# Table of net spin moment per atom and volume per atom for crystals of space group C2/m

For 8 crystals of space group C2/m, the net spin moment per atom and volume per atom were calculated with PBE+U in VASP 6.6.1 and collected in the table below.

| crystal | net moment per atom (μB) | volume per atom (Å³) |
|---|---|---|
| Cr2NiAg3O6 | 0.583 | 12.4 |
| RbKCoF4 | 0.429 | 16.9 |
| BaSr2V2O6 | 0.364 | 15.2 |
| MgFeMo2O8 | 0.333 | 14.1 |
| Ti7Cr2Ag2O19 | 0.133 | 12.0 |
| CrGe9O20 | 0.067 | 9.8 |
| Sr2CoNi2F10 | 0.000 | 13.0 |
| Rb4K2Co2O5 | 0.000 | 21.9 |

No clear connection between the net spin moment per atom and the volume per atom appeared in these data. Whether every crystal in this data set can be made was not shown by these calculations. Some are known only on paper.